# Electron affinity, band gap and ionisation energy for a set of films that contain scandium

The electron affinity, band gap and ionisation energy given below were computed for 9 films that contain scandium at the r2SCAN level, with VASP 6.6.1 used for all runs. The crystal structures had been relaxed beforehand with PBE, a different method from the one used here.

| crystal | crystal structure | film | electron affinity (eV) | band gap (eV) | ionisation energy (eV) |
|---|---|---|---|---|---|
| Sc2Al5Ga3N10(11-20) | – | 8 Å, Sc at the surface | 1.804 | 2.67 | 4.48 |
| ScAlO3(001) | Pnma | 5.0 Å | 2.579 | 3.70 | 6.28 |
| Sc3Al2BN6(11-20) | – | 9 Å, B at the surface | 2.666 | 1.11 | 3.78 |
| ScTlS2(11-20) | P6_3/mmc | 5.7 Å | 2.859 | 1.74 | 4.60 |
| YScN2(110) | P4/mmm | 11.8 Å | 2.880 | 0.46 | 3.34 |
| ScN(001) | rock salt | 13.6 Å | 3.378 | 0.34 | 3.71 |
| YSc5N6(100) | C2/m | 13.8 Å | 3.578 | 0.36 | 3.94 |
| ScInN2(11-20) | R-3m | 9.9 Å | 3.762 | 0.64 | 4.40 |
| Sc2Se3(010) | Pnma | 5.7 Å | 4.578 | 1.60 | 6.18 |

A larger band gap mostly goes together with a higher ionisation energy in this table. A counterexample is given by Sc2Al5Ga3N10(11-20) and Sc2Se3(010). Although Sc2Al5Ga3N10(11-20) has the larger band gap (2.67 eV against 1.60 eV), a lower ionisation energy is obtained for it (4.48 eV against 6.18 eV).